# Summary of effective electron mass, effective hole mass and band gap across crystals of four elements

This table holds effective electron mass, effective hole mass and band gap of 9 crystals of four elements, each computed with GLLB-SC using GPAW. Structures were relaxed beforehand with PBEsol.

```
crystal     structure  electron mass (mₑ)  hole mass (mₑ)  band gap (eV)
Sr6BiSbN2       Fm-3m               0.254           0.295          1.539
B6SbAsP4         C222               0.343           0.273          1.163
ScAl2BiO6       I-42m               0.398           1.036          4.908
Cd6Te3SeS2         Cm               0.110           0.287          1.267
Ca6AsPN2       P4/mmm               0.351           0.330          2.329
TlPbI2Br       P2_1/m               0.355           0.407          3.130
Cd2HgSeS2       I-4m2               0.095           0.233          1.181
Zn4TeSe2S        Pmm2               0.137           0.296          2.041
Cs2LiVS4         Fddd               1.809           2.585          2.737
```

In most cases a larger effective hole mass comes with a larger effective electron mass. Zn4TeSe2S and B6SbAsP4 run against this: Zn4TeSe2S has the larger effective hole mass (0.296 mₑ against 0.273 mₑ), yet its effective electron mass is smaller, 0.137 mₑ against 0.343 mₑ. Of the entries, 3 contain selenium. Their effective electron mass averages 0.114 mₑ, that of the others 0.585 mₑ. The effective electron mass ranges from 0.095 mₑ for Cd2HgSeS2 to 1.809 mₑ for Cs2LiVS4. Whether every crystal here can actually be made is not settled by calculations of this kind. Some are known only on paper.